## Results for films with (001) faces that contain oxygen: ionisation energy, minimum direct gap and electron affinity

The following table gives the ionisation energy, minimum direct gap and electron affinity for 17 films with (001) faces that contain oxygen. The values are results of PBE calculations run in CP2K 2026.2. Structural relaxation had been performed separately, with PBEsol, before the values reported here were computed.

```
crystal         crystal structure    film  ionisation energy (eV)  minimum direct gap (eV)  electron affinity (eV)
TiWO4(001)                 P2_1/c   9.8 Å                   4.763                     0.52                   4.598
GaInO3(001)                  C2/m   5.9 Å                   6.686                     0.79                   5.907
AlGaCu2O4(001)               Pnnm   7.3 Å                   4.615                     0.86                   3.750
Ag2CO3(001)                P2_1/m  14.8 Å                   6.230                     0.91                   5.374
SiGeO4(001)               P-42_1m  11.1 Å                   6.347                     0.93                   5.413
SnO2(001)                    Pa-3   5.1 Å                   7.516                     1.10                   6.434
NbNO(001)                  P2_1/c   5.1 Å                   6.760                     1.69                   5.070
TaNO(001)                  P2_1/c   5.1 Å                   6.845                     2.00                   4.840
BiVO4(001)                 I4_1/a  11.6 Å                   7.191                     2.11                   5.088
ZnO(001)                rock salt  12.8 Å                   5.105                     2.25                   4.288
HfTiO4(001)                  P2/c   7.6 Å                   5.982                     2.35                   3.636
TiO2(001)                    C2/m  12.5 Å                   6.939                     2.82                   4.426
ScInO3(001)                  C2/m  19.7 Å                   6.463                     2.92                   3.633
LaScO3(001)                  Pnma  11.3 Å                   5.493                     3.71                   1.779
LiAlO2(001)              P4_12_12   6.3 Å                   6.437                     3.86                   2.578
MgZr2O5(001)                 Cmcm  15.6 Å                   5.380                     4.05                   1.479
TaAlO4(001)                  C2/m   6.2 Å                   6.806                     4.43                   2.382
```

Crystals with a larger electron affinity tend to have a smaller minimum direct gap, although the relation is not strict. The trend does not hold for all pairs. The electron affinity of BiVO4(001) is larger than that of AlGaCu2O4(001) (5.088 eV against 3.750 eV), but its minimum direct gap is larger (2.11 eV against 0.86 eV). Of all crystals listed, TaAlO4(001) shows the largest minimum direct gap (4.43 eV). At the other end of the range stands TiWO4(001), with 0.52 eV.